Computed shear modulus and longitudinal speed of sound across crystals of space group Amm2

Table of shear modulus and longitudinal speed of sound, calculated with PET-OMat-S in UPET, covering 9 crystals of space group Amm2. The mean atomic mass is not a calculated result but follows from the formula.

```
crystal     shear modulus (GPa)  longitudinal speed of sound (km/s)  mean atomic mass (u)
Zr3V2MoSi3                   81                               6.528                 61.75
TiTaNb2Rh4                   70                               5.289                103.28
Co5RhMo2                    119                               6.189                 73.68
Ga3InSbAs3                   28                               4.113                 83.81
VMoSi3Ge                    130                               7.537                 50.63
Si5Ge2Sn                     46                               5.986                 50.55
TaReMoP3                    120                               5.968                 92.67
ZrV2W3Si3                    96                               5.736                 92.10
Y3Sc3FeP2                    34                               4.991                 57.71
```

On the whole, crystals with a higher shear modulus also have a higher longitudinal speed of sound, though not without exception. TaReMoP3 goes against this: its shear modulus is higher than that of Zr3V2MoSi3 (120 GPa against 81 GPa), yet its longitudinal speed of sound of 5.968 km/s is lower than the 6.528 km/s of Zr3V2MoSi3. The highest shear modulus in the table is that of VMoSi3Ge (130 GPa), the lowest that of Ga3InSbAs3 (28 GPa).